Calculated mean nearest-neighbour distance, formation energy and density of crystals that contain tungsten

The table lists the calculated mean nearest-neighbour distance, formation energy and density of 6 crystals that contain tungsten, obtained with r2SCAN in GPAW 26.7.0. Mean atomic masses are obtained from the formulas alone and are not results of the calculations.

\begin{tabular}{lrrrrr}
\hline
crystal & structure & mean nearest-neighbour distance (Å) & formation energy (eV/atom) & density (g/cm³) & mean atomic mass (u) \\
\hline
WMoO6 & P4/mmm & 1.89 & -2.115 & 5.7 & 47 \\
ZnWS4 & P2/c & 2.28 & -0.525 & 4.9 & 63 \\
TiVW2Se8 & Cmm2 & 2.45 & -0.539 & 7.0 & 92 \\
PtW3 & Pm-3n & 2.58 & 0.047 & 19.7 & 187 \\
TaW3Si8 & P2/m & 2.62 & -0.313 & 9.6 & 80 \\
Nb2WMo2 & R-3m & 2.75 & -0.090 & 11.3 & 112 \\
\hline
\end{tabular}

As a tendency, a higher density is found together with a higher mean atomic mass. One exception is ZnWS4, whose mean atomic mass (63 u) is higher than that of WMoO6 (47 u) while its density (4.9 g/cm³) is lower than that of WMoO6 (5.7 g/cm³). Since density is mean atomic mass over volume per atom, the larger volume per atom of ZnWS4 (21.5 Å³, compared with 13.6 Å³ for WMoO6) outweighs its heavier atoms and makes it less dense. Of all entries, PtW3 has the highest density and ZnWS4 the lowest density, with 19.7 g/cm³ and 4.9 g/cm³.